### Calculated surface energy, mean nearest-neighbour distance and ionisation energy of films with (001) faces

The table lists surface energy, mean nearest-neighbour distance and ionisation energy for 8 films with (001) faces. All values were obtained from PBEsol calculations in SIESTA.

| crystal | crystal structure | film | surface energy (J/m²) | mean nearest-neighbour distance (Å) | ionisation energy (eV) |
|---|---|---|---|---|---|
| SnO2(001) | rutile | 8.0 Å | 2.060 | 2.035 | 6.36 |
| Ba2TiO4(001) | I4/mmm | 13.5 Å | 0.523 | 2.189 | 2.83 |
| CaBr2(001) | rutile | 8.8 Å | 0.374 | 2.779 | 6.34 |
| CdSb(001) | Pbca | 8.7 Å | 0.343 | 2.804 | 4.46 |
| NaF(001) | rock salt | 6.9 Å | 0.337 | 2.315 | 6.68 |
| NaIO4(001) | I4_1/a | 8.8 Å | 0.257 | 1.942 | 7.94 |
| AgCl(001) | rock salt | 21.8 Å | 0.241 | 2.711 | 5.46 |
| CsClO4(001) | F-43m | 4.0 Å | 0.099 | 1.785 | 6.71 |

- The highest ionisation energy in the table belongs to NaIO4(001) (7.94 eV), the lowest to Ba2TiO4(001) (2.83 eV).
- Crystals with a larger mean nearest-neighbour distance tend to have a lower ionisation energy.
- For CaBr2(001) and Ba2TiO4(001), the trend is reversed: 2.779 Å against 2.189 Å in mean nearest-neighbour distance, but 6.34 eV against 2.83 eV in ionisation energy, so the ionisation energy of CaBr2(001) is higher.